The following table collects the calculated ionisation energy, electron affinity and minimum direct gap of 8 films with (100) faces. The calculations were carried out in GPAW at the PBE0@PBE level. All calculations use structures relaxed beforehand with r2SCAN.

```
crystal         crystal structure    film  ionisation energy (eV)  electron affinity (eV)  minimum direct gap (eV)
SiGeO4(100)                  Cmmm  12.3 Å                   9.828                    4.13                      5.7
InI(100)                     Cmcm   4.7 Å                   6.138                    2.77                      3.4
Al2GaInN4(100)                I-4   9.0 Å                   5.955                    3.75                      2.3
BaClF(100)                 P4/nmm  10.9 Å                   7.429                    0.65                      6.8
Ga3As2P(100)                I-4m2  10.0 Å                   5.763                    3.61                      2.6
BaCdAsF(100)               P4/nmm   8.8 Å                   4.236                    2.05                      2.2
InHO2(100)                 Pmn2_1   8.3 Å                   7.886                    4.04                      3.8
GeO2(100)                  rutile   4.4 Å                  10.380                    5.18                      5.3
```

The largest electron affinity in the table belongs to GeO2(100), with 5.18 eV, and the smallest to BaClF(100), with 0.65 eV. A higher ionisation energy goes, as a rule, with a larger electron affinity. The tendency does not hold for BaClF(100) and Ga3As2P(100). With an ionisation energy of 7.429 eV, BaClF(100) exceeds Ga3As2P(100) (5.763 eV), but the electron affinity of BaClF(100), 0.65 eV, is smaller than that of Ga3As2P(100), 3.61 eV.